Films that contain germanium: ionisation energy, band gap and electron affinity

For 9 films that contain germanium we now have ionisation energy, band gap and electron affinity, calculated at the LAK level in VASP. They are all in the table. All geometries had been relaxed with PBEsol before this step.

| crystal | crystal structure | film | ionisation energy (eV) | band gap (eV) | electron affinity (eV) |
|---|---|---|---|---|---|
| Mg2Ge3O8(100) | – | 10 Å, Mg at the surface | 5.934 | 4.021 | 1.91 |
| SiGeO4(010) | Cmmm | 12.3 Å | 8.164 | 2.975 | 5.19 |
| GeSnO4(010) | Cmmm | 6.6 Å | 8.086 | 1.962 | 6.12 |
| SiGe5(100) | Imm2 | 8.0 Å, H-capped | 4.698 | 1.722 | 2.98 |
| SiGe(110) | zinc blende | 9.8 Å, H-capped | 4.774 | 1.672 | 3.10 |
| Ag2GeS3(100) | Cmc2_1 | 17.5 Å | 5.833 | 1.523 | 4.31 |
| SiGe3(11-20) | P3m1 | 11.9 Å, H-capped | 4.619 | 1.448 | 3.17 |
| Si5Ge2C3(100) | C2 | 15.3 Å | 4.833 | 0.614 | 4.22 |
| GeSnTe2(010) | Cm | 6.4 Å | 4.438 | 0.395 | 4.04 |

- The ionisation energy of SiGeO4(010) is highest in the table at 8.164 eV, while that of GeSnTe2(010) is lowest at 4.438 eV.
- There is a general tendency for a larger band gap to come with a higher ionisation energy.
- Not every pair follows it. For SiGe5(100) the band gap is 1.722 eV and for Ag2GeS3(100) it is 1.523 eV, but the ionisation energy of SiGe5(100) (4.698 eV) is lower than that of Ag2GeS3(100) (5.833 eV).
- Mean ionisation energy: 7.395 eV for the 3 crystals that contain oxygen, 4.866 eV for all others.